Using GPAW 26.7.0 with PBE+D3(BJ), density of states near the Fermi level and substitution energy were calculated for 9 point defects in crystals that contain zirconium. The table gives the results.

```
crystal      crystal structure                      defect  DOS within 0.4 eV of the Fermi level (states/eV per atom)  substitution energy (eV)
ZrSnTe4                  P-3m1  Sb-doped, cell of 24 atoms                                                       0.46                     0.372
ZrNbMo2S8                 P3m1  In-doped, cell of 36 atoms                                                       0.41                     3.902
ZrTiTe4                   P2/m  Hf-doped, cell of 24 atoms                                                       0.41                    −0.376
Zr2Te2SeS                 P3m1  As-doped, cell of 24 atoms                                                       0.39                     1.010
ZrTiTe2Se2                  Pm  As-doped, cell of 24 atoms                                                       0.35                     1.332
ZrSnSe4                   P2/m   P-doped, cell of 24 atoms                                                       0.28                     1.637
ZrHfTiSe6                 P3m1  Nb-doped, cell of 36 atoms                                                       0.28                     1.700
Zr2Pt3Se8S2              P-3m1  Br-doped, cell of 45 atoms                                                       0.21                     0.123
ZrCl3                 P6_3/mcm   V-doped, cell of 24 atoms                                                       0.20                     1.437
```

For these entries, density of states near the Fermi level and substitution energy appear unrelated. The 4 crystals that contain tellurium have a mean substitution energy of 0.585 eV. The others average 1.760 eV. Between Hf-doped ZrTiTe4 (−0.376 eV) and In-doped ZrNbMo2S8 (3.902 eV) lies the whole spread of substitution energy in this table.

Defect energies are for neutral defects, with atoms exchanged with the pure elements.